For 6 crystals of space group R-3m that contain ruthenium, we calculated the density and mean nearest-neighbour distance with AM05, using VASP. The results are collected in the table that follows. Unlike the other columns, the mean atomic mass requires no calculation of the crystal. The formula alone fixes it.

```
crystal    density (g/cm³)  mean atomic mass (u)  mean nearest-neighbour distance (Å)
AgRu                 11.77                   104                                2.706
Ru3Pb2Se2            10.97                   125                                2.537
CuRu                 10.92                    82                                2.604
FeRu                 10.90                    78                                2.552
PdRuO2                8.95                    60                                2.013
NiRuSi4               5.45                    45                                2.347
```

There is a general tendency in the table for a higher density to go along with a larger mean nearest-neighbour distance. The tendency does not hold everywhere. Compared with CuRu, Ru3Pb2Se2 has a higher density (10.97 g/cm³ against 10.92 g/cm³) but a smaller mean nearest-neighbour distance (2.537 Å against 2.604 Å).